Computed values for films with (0001) faces: band gap and electron affinity

For 13 films with (0001) faces, the band gap and electron affinity were calculated with LAK, using VASP 6.6.1, and are collected in the table below. The crystal structures were relaxed beforehand with PBE.

| crystal | crystal structure | film | band gap (eV) | electron affinity (eV) |
|---|---|---|---|---|
| Lu2O3(0001) | – | 12 Å, O at the surface | 4.524 | 2.55 |
| Ge(0001) | P6_3/mmc | 13.4 Å, H-capped | 0.715 | 3.83 |
| Lu2SO2(0001) | – | 12 Å, S at the surface | 2.908 | 4.82 |
| Al2O3(0001) | R-3c | 8.7 Å | 5.442 | 1.60 |
| Rh2S3(0001) | R-3c | 5.3 Å | 0.174 | 5.02 |
| Si3N4(0001) | P6_3/m | 4.4 Å | 1.659 | 4.36 |
| SiO2(0001) | P3_221 | 7.4 Å | 4.072 | 4.74 |
| MgTiO3(0001) | – | 9 Å, Ti at the surface | 2.724 | 1.91 |
| Sn3N4(0001) | P6_3/m | 6.9 Å | 0.578 | 5.52 |
| Mg2TiGeO6(0001) | – | 9 Å, Ge at the surface | 3.946 | 3.69 |
| Mg2TiSiO6(0001) | – | 9 Å, Si at the surface | 4.014 | 3.66 |
| Lu2SeO2(0001) | – | 12 Å, Se at the surface | 1.523 | 4.76 |
| Mg2TiSnO6(0001) | – | 9 Å, Sn at the surface | 2.541 | 3.42 |

On the whole, the electron affinity and the band gap move in opposite directions: where the electron affinity is larger, the band gap is mostly smaller. Compare SiO2(0001) with Mg2TiSnO6(0001): the electron affinity is larger for SiO2(0001) (4.74 eV) than for Mg2TiSnO6(0001) (3.42 eV), while the band gap of SiO2(0001) (4.072 eV) is larger than that of Mg2TiSnO6(0001) (2.541 eV). This is an exception to the tendency. SiO2(0001) and Lu2SeO2(0001) almost share an electron affinity (4.74 eV, 4.76 eV), while their band gap values, 4.072 eV and 1.523 eV, lie clearly apart. If we take only the 9 crystals that contain oxygen, the mean electron affinity is 3.46 eV. The crystals outside this group give a mean of 4.68 eV. No crystal in the table has an electron affinity above that of Sn3N4(0001), which is 5.52 eV, and none has one below that of Al2O3(0001), which is 1.60 eV.